The table below lists the maximum zone-centre phonon frequency without LO shift, band gap and formation energy of 11 crystals that contain phosphorus. All values were calculated with r2SCAN using VASP 6.6.1.

| crystal | structure | max. phonon at Γ, no LO shift (cm⁻¹) | band gap (eV) | formation energy (eV/atom) |
|---|---|---|---|---|
| B2SbP | P-4m2 | 711.1 | 0.70 | 0.06 |
| Mn2P | I4/mcm | 497.7 | 0.00 | -0.01 |
| P2SeO2 | I4/mmm | 477.8 | 0.00 | -0.17 |
| CdSiP2 | I-42d | 478.5 | 1.61 | -0.28 |
| B6P | R-3m | 1064.3 | 2.68 | -0.33 |
| MgAgP | P4/nmm | 329.5 | 0.00 | -0.33 |
| Mo6As5P | P-62m | 360.6 | 0.00 | -0.34 |
| Ga4As3P | Cm | 347.6 | 1.17 | -0.46 |
| PdP2 | C2/c | 462.0 | 0.56 | -0.50 |
| Ta6As5P | P-62m | 352.3 | 0.00 | -0.69 |
| Mg3P2 | P-3m1 | 346.4 | 1.63 | -0.78 |

Crystals with a higher maximum zone-centre phonon frequency without LO shift tend to have a higher formation energy as well. An exception is PdP2. Its maximum zone-centre phonon frequency without LO shift (462.0 cm⁻¹) is higher than that of MgAgP (329.5 cm⁻¹), while its formation energy (-0.50 eV/atom) is lower than that of MgAgP (-0.33 eV/atom). The same kind of exception appears for B6P and P2SeO2. Although the maximum zone-centre phonon frequency without LO shift of B6P (1064.3 cm⁻¹) is higher than that of P2SeO2 (477.8 cm⁻¹), the formation energy of B6P (-0.33 eV/atom) is lower than that of P2SeO2 (-0.17 eV/atom). Among the crystals, 3 contain arsenic. Their mean maximum zone-centre phonon frequency without LO shift is 353.5 cm⁻¹, against 545.9 cm⁻¹ for the other crystals.